Below are the calculated band gap, volume per atom and formation energy of 15 crystals that contain chlorine. The calculations used PBE+D3(BJ) as implemented in GPAW 26.7.0. The mean atomic mass is not a result of the calculations, but follows directly from the chemical formula.

| crystal | structure | mean atomic mass (u) | band gap (eV) | volume per atom (Å³) | formation energy (eV/atom) |
|---|---|---|---|---|---|
| HfCl4 | C2/c | 64 | 3.8 | 27.08 | -1.960 |
| ZrHfBr4Cl4 | P2 | 73 | 2.9 | 29.96 | -1.802 |
| Sb2Br5Cl | Amm2 | 85 | 2.8 | 34.12 | -0.819 |
| LiBiCl4 | C2/m | 60 | 2.8 | 25.37 | -1.371 |
| Ca2CdSnCl8 | P4mm | 50 | 1.9 | 27.23 | -1.672 |
| TiCdCl6 | C2 | 47 | 1.9 | 25.34 | -1.469 |
| Zr2BrN2Cl | Pmm2 | 54 | 1.8 | 20.35 | -1.845 |
| CuSbCl2F2 | Pmn2_1 | 49 | 1.0 | 18.45 | -1.230 |
| Mg2PCl | R3m | 29 | 0.3 | 24.34 | -0.870 |
| TaInAs2Cl2 | Pm | 86 | 0.0 | 25.49 | -0.401 |
| CuCl2 | P2_1/c | 45 | 0.0 | 19.20 | -0.525 |
| ZrCl | wurtzite | 63 | 0.0 | 19.96 | -0.962 |
| NbSbP2Cl2 | P-6m2 | 58 | 0.0 | 23.62 | -0.109 |
| TaSbP2Cl2 | P-6m2 | 73 | 0.0 | 22.96 | -0.311 |
| Na2PH2Cl | Pm | 19 | 0.0 | 16.24 | -0.652 |

Among these crystals, Sb2Br5Cl has the largest volume per atom, 34.12 Å³, and Na2PH2Cl has the smallest, 16.24 Å³. Crystals with a larger volume per atom tend to have a larger band gap as well, though not in every case. The tendency does not hold for TaInAs2Cl2 and Zr2BrN2Cl. Although the volume per atom of TaInAs2Cl2 is larger (25.49 Å³ compared with 20.35 Å³), its band gap of 0.0 eV is smaller than the 1.8 eV of Zr2BrN2Cl.